Here are 12 crystals of space group C2/m. We calculated their mean nearest-neighbour distance and density of states near the Fermi level with r2SCAN, using VASP. The mean atomic mass isn't a calculated result. It follows straight from the formula.

```
crystal,mean nearest-neighbour distance (Å),mean atomic mass (u),DOS within 0.2 eV of the Fermi level (states/eV per atom)
Ta3NbC4,2.2312,85.47,0.33
TiNb4N5,2.1525,48.95,0.41
Ti2Ta2Nb2C3,2.1458,75.50,0.45
Ag3SbTe4,2.8633,119.47,0.41
NbWSi2Ge2,2.6681,79.70,0.24
Ta2Br,2.6818,147.27,0.73
TiRuSb2O6,1.9958,48.85,0.17
ZrNbRe2,2.7668,139.14,0.52
TaIr5,2.7336,190.34,0.82
Cu3Ag,2.5716,74.63,0.28
Nb5C2N3,2.1865,53.06,0.41
BaSi2,2.7464,64.50,0.33
```

The density of states near the Fermi level runs from 0.17 states/eV per atom for TiRuSb2O6 up to 0.82 states/eV per atom for TaIr5. Put the density of states near the Fermi level next to the mean atomic mass. Mostly, when one goes up, so does the other.

The trend isn't perfect. Compare TiNb4N5 with NbWSi2Ge2. Density of states near the Fermi level: 0.41 states/eV per atom and 0.24 states/eV per atom. Mean atomic mass: 48.95 u and 79.70 u. So TiNb4N5 has the higher density of states near the Fermi level, but its mean atomic mass is lower. Split the table. The 4 crystals that contain tantalum have a mean density of states near the Fermi level of 0.58 states/eV per atom. The others have 0.35 states/eV per atom.